Density, volume per atom and elastic constant C11 of crystals that contain barium

The table below lists density, volume per atom and elastic constant C11 for 15 crystals that contain barium, calculated with PET-MAD-S 1.6 in UPET. The mean atomic mass is not a calculated result. It follows directly from the formula.

| crystal | structure | density (g/cm³) | volume per atom (Å³) | C11 (GPa) | mean atomic mass (u) |
|---|---|---|---|---|---|
| Ba2MgBr6 | P-3m1 | 4.20 | 34.169 | 27 | 86 |
| BaSrMg4Sb4 | P-3m1 | 4.28 | 31.369 | 72 | 81 |
| BaLaMg4 | F-43m | 3.32 | 31.115 | 55 | 62 |
| Ba5Al9 | R-3m | 3.97 | 27.752 | 74 | 66 |
| BaMo3Te3 | P6_3/m | 7.20 | 26.604 | 60 | 115 |
| BaZn2AsP | P4mm | 4.78 | 26.009 | 83 | 75 |
| Ba2ZrHfS6 | P-3m1 | 4.78 | 25.606 | 78 | 74 |
| BaHfS3 | P3m1 | 5.42 | 25.238 | 71 | 82 |
| BaPd2SbP | P4mm | 7.12 | 23.459 | 121 | 101 |
| BaHfNCl | R3m | 7.61 | 19.919 | 151 | 91 |
| BaSrF4 | P4/nmm | 4.64 | 17.947 | 105 | 50 |
| BaHgF4 | R-3m | 6.75 | 16.982 | 78 | 69 |
| BaCdF4 | R-3m | 5.56 | 16.222 | 85 | 54 |
| Ba2TaBiO6 | Fm-3m | 7.95 | 15.886 | 272 | 76 |
| BaMoO3 | cubic perovskite | 7.08 | 13.188 | 290 | 56 |

Crystals with a higher elastic constant C11 tend to have a smaller volume per atom, though not without exceptions. BaPd2SbP and BaHgF4 do not fit the tendency. The elastic constant C11 of BaPd2SbP is higher (121 GPa against 78 GPa), while its volume per atom is larger (23.459 Å³ against 16.982 Å³). Elastic constant C11 ranges from 27 GPa for Ba2MgBr6 to 290 GPa for BaMoO3.